## Crystals with the rock-salt structure: lattice parameter a and band gap

Here we give the lattice parameter a and band gap of 12 crystals with the rock-salt structure. The values come from PBE+D3 calculations in VASP.

| crystal | a (Å) | band gap (eV) |
|---|---|---|
| AgF | 5.00 | 0.00 |
| AlN | 4.05 | 4.58 |
| NaF | 4.64 | 6.30 |
| GaAs | 5.35 | 0.00 |
| InAu | 5.65 | 0.00 |
| KF | 5.38 | 6.06 |
| NaBr | 5.95 | 4.19 |
| BaS | 6.38 | 2.20 |
| AgCl | 5.52 | 0.91 |
| SrS | 6.02 | 2.46 |
| LaS | 5.83 | 0.00 |
| NaI | 6.40 | 3.74 |

The band gap averages 4.74 eV over the 3 crystals that contain sodium. Over the other crystals it averages 1.80 eV. For these crystals, the band gap and the lattice parameter a do not seem to be related. Band gaps calculated with PBE+D3 are usually smaller than measured ones.